# Table of electron affinity, band gap and ionisation energy for films with (100) faces

The table below lists the electron affinity, band gap and ionisation energy of 8 films with (100) faces. All values were calculated with HSE03 in VASP 6.6.1. Structural relaxation was not part of these runs. It had been done before, with PBE.

| crystal | crystal structure | film | electron affinity (eV) | band gap (eV) | ionisation energy (eV) |
|---|---|---|---|---|---|
| ZrO2(100) | P4_2/nmc | 5.4 Å | 1.896 | 3.852 | 5.7 |
| Li3AgBrCl3(100) | I4mm | 10.3 Å | 2.805 | 3.937 | 6.7 |
| SrSnN2(100) | P4/nmm | 4.0 Å | 2.835 | 1.078 | 3.9 |
| SiGe(100) | Pmma | 9.9 Å, H-capped | 3.256 | 1.582 | 4.8 |
| Pb3TeSe2(100) | Immm | 12.8 Å | 3.468 | 1.376 | 4.8 |
| In3Sb2As(100) | I-4m2 | 4.6 Å | 3.797 | 1.309 | 5.1 |
| Sc2GeTe4(100) | I-4m2 | 8.9 Å | 3.965 | 0.995 | 5.0 |
| In3AsP2(100) | I-4m2 | 6.4 Å | 4.338 | 1.025 | 5.4 |

The largest electron affinity in this set belongs to In3AsP2(100) (4.338 eV) and the smallest to ZrO2(100) (1.896 eV). The band gap and the electron affinity move mostly in opposite directions: a larger band gap usually goes with a smaller electron affinity. Compare Pb3TeSe2(100) with SrSnN2(100): although Pb3TeSe2(100) has the larger band gap, 1.376 eV as opposed to 1.078 eV, its electron affinity (3.468 eV) is larger than that of SrSnN2(100) (2.835 eV).